Log entry: density of states near the Fermi level and maximum atomic spin moment of point defects in crystals that contain manganese

Calculated values, HSE06 in the unnamed code: density of states near the Fermi level and maximum atomic spin moment for 10 point defects in crystals that contain manganese, one row per crystal. Before these runs, the structures were relaxed with r2SCAN.

```json
[
  {"crystal": "MnInCu4", "crystal structure": "P6_3mc", "defect": "In-on-Cu antisite (site 2 of 2), cell of 36 atoms", "DOS within 0.4 eV of the Fermi level (states/eV per atom)": 0.18, "max. spin moment of an atom (μB)": 4.517},
  {"crystal": "MnPt7", "crystal structure": "Fm-3m", "defect": "Mn vacancy, cell of 31 atoms", "DOS within 0.4 eV of the Fermi level (states/eV per atom)": 0.66, "max. spin moment of an atom (μB)": 4.502},
  {"crystal": "MnPt5P", "crystal structure": "P4/mmm", "defect": "P interstitial, cell of 29 atoms", "DOS within 0.4 eV of the Fermi level (states/eV per atom)": 0.22, "max. spin moment of an atom (μB)": 4.411},
  {"crystal": "MnPt3", "crystal structure": "Cu3Au type", "defect": "Ga-doped, cell of 32 atoms", "DOS within 0.4 eV of the Fermi level (states/eV per atom)": 0.51, "max. spin moment of an atom (μB)": 4.354},
  {"crystal": "ScMnAsO", "crystal structure": "P4/nmm", "defect": "Sc interstitial, cell of 33 atoms", "DOS within 0.4 eV of the Fermi level (states/eV per atom)": 0.21, "max. spin moment of an atom (μB)": 4.101},
  {"crystal": "MnNi3", "crystal structure": "Cu3Au type", "defect": "Mo-doped, cell of 32 atoms", "DOS within 0.4 eV of the Fermi level (states/eV per atom)": 0.24, "max. spin moment of an atom (μB)": 3.953},
  {"crystal": "Mn5Si3", "crystal structure": "P6_3/mcm", "defect": "Sn-doped, cell of 32 atoms", "DOS within 0.4 eV of the Fermi level (states/eV per atom)": 0.32, "max. spin moment of an atom (μB)": 3.752},
  {"crystal": "MnCo2Si", "crystal structure": "Heusler", "defect": "Sb-doped, cell of 32 atoms", "DOS within 0.4 eV of the Fermi level (states/eV per atom)": 0.26, "max. spin moment of an atom (μB)": 3.547},
  {"crystal": "Mn3Al10", "crystal structure": "P6_3/mmc", "defect": "Re-doped, cell of 26 atoms", "DOS within 0.4 eV of the Fermi level (states/eV per atom)": 0.30, "max. spin moment of an atom (μB)": 3.198},
  {"crystal": "Mn2ZnO6", "crystal structure": "P-31m", "defect": "Mn vacancy, cell of 26 atoms", "DOS within 0.4 eV of the Fermi level (states/eV per atom)": 0.11, "max. spin moment of an atom (μB)": 2.664}
]
```

The density of states near the Fermi level does not follow the maximum atomic spin moment in any obvious way here. Mean density of states near the Fermi level: 0.46 states/eV per atom over the 3 crystals that contain platinum, 0.23 states/eV per atom over all others.